Results for crystals of four elements: mean nearest-neighbour distance and effective electron mass

Calculations with PBE in SIESTA gave the mean nearest-neighbour distance and effective electron mass of the 11 crystals of four elements shown below.

```
crystal	mean nearest-neighbour distance (Å)	electron mass (mₑ)
NiH2SeO5 (C2/c)	1.504	2.28
Ba3ZrSn2O9 (Cmmm)	2.273	0.27
Na4SeSO8 (F222)	1.833	0.79
MgScGaO4 (R3m)	2.000	0.41
Na4SiCS6 (C2)	2.226	1.06
Na3CaLuSe4 (P-43m)	2.802	0.32
Li4C2SO5 (C2)	1.561	1.93
AlGa2AsP2 (P3m1)	2.417	0.10
Cs4AuRhC4 (P-3m1)	2.265	0.41
BaCaFeH6 (F-43m)	1.853	1.35
CaTi2SnO6 (Fm-3m)	2.120	0.60
```

The mean nearest-neighbour distance ranges from 1.504 Å for NiH2SeO5 to 2.802 Å for Na3CaLuSe4. The effective electron mass and the mean nearest-neighbour distance broadly move in opposite directions across the table. Na4SiCS6 and MgScGaO4 depart from this. Na4SiCS6 has the larger effective electron mass (1.06 mₑ against 0.41 mₑ), yet its mean nearest-neighbour distance is larger (2.226 Å against 2.000 Å).